## Effective electron mass and effective hole mass for crystals that contain aluminium

The table below gives calculated effective electron mass and effective hole mass for 11 crystals that contain aluminium, obtained with LDA as implemented in SIESTA. Geometry relaxation was done separately with r2SCAN, and the resulting structures were used as they stood.

```
crystal       structure  electron mass (mₑ)  hole mass (mₑ)
Al3Ga2As5           R3m                0.07           0.151
Al4Ga2Sb5As          Cm                0.06           0.120
Al2In6AsP7         P3m1                0.08           0.195
Al4CdAs4Te          R3m                0.09           0.306
InAlN2           Pna2_1                0.21           0.529
Y3AlInN5           Imm2                0.32           0.454
Al4GaP4N           Imm2                0.20           0.423
Al4CdAs4Se          R3m                0.10           0.246
Al2GaInSbAs3         P1                0.04           0.085
Al2In2SbAs2P         P1                0.06           0.391
Al4CdAs4S           R3m                0.12           0.263
```

In most cases, the entries with a larger effective hole mass are also those with a larger effective electron mass. The trend does not hold for Al2In2SbAs2P and Al4CdAs4Se. Although Al2In2SbAs2P has the larger effective hole mass of the two (0.391 mₑ versus 0.246 mₑ), its effective electron mass of 0.06 mₑ is smaller than that of Al4CdAs4Se (0.10 mₑ).